### Films that contain oxygen: ionisation energy and band gap

For 13 films that contain oxygen, we calculated the ionisation energy and band gap with PBEsol, running the unnamed code. Here is what came out.

```
crystal          crystal structure                   film  ionisation energy (eV)  band gap (eV)
AlBiO3(11-20)                  R3c                  5.4 Å                    4.44           2.33
WPbO4(001)                  I4_1/a                  6.0 Å                    7.22           3.45
Ta2O5(010)                    Cmmm                 19.5 Å                    5.65           0.94
BeO(110)                  P4_2/mnm                  8.2 Å                    7.13           5.37
Ca2Ge3O8(110)                 C2/m                 15.4 Å                    6.65           3.02
RbSrCO3F(11-20)                  –  8 Å, O at the surface                    5.31           3.62
Li2O(311)             antifluorite                 18.0 Å                    4.23           2.78
InAgO2(11-20)                 R-3m                  9.8 Å                    5.11           0.45
GaCuO2(100)                 Pna2_1                 13.3 Å                    5.02           0.20
ZrO2(100)                   P2_1/c                  5.1 Å                    7.36           3.36
MgTiO3(0001)                   R-3                 18.5 Å                    5.93           3.60
BaScIO2(100)                  Cmcm                  9.1 Å                    4.37           0.32
SiO2(0001)                  P3_221                  9.1 Å                    8.37           3.71
```

On the whole, the band gap follows the ionisation energy upward, although some crystals may not fit the trend. Ca2Ge3O8(110) and RbSrCO3F(11-20) go against this. The ionisation energy of Ca2Ge3O8(110) is higher (6.65 eV versus 5.31 eV), but its band gap, 3.02 eV, is smaller than the 3.62 eV of RbSrCO3F(11-20). Of the crystals in the table, SiO2(0001) has the highest ionisation energy, at 8.37 eV, and Li2O(311) the lowest, at 4.23 eV.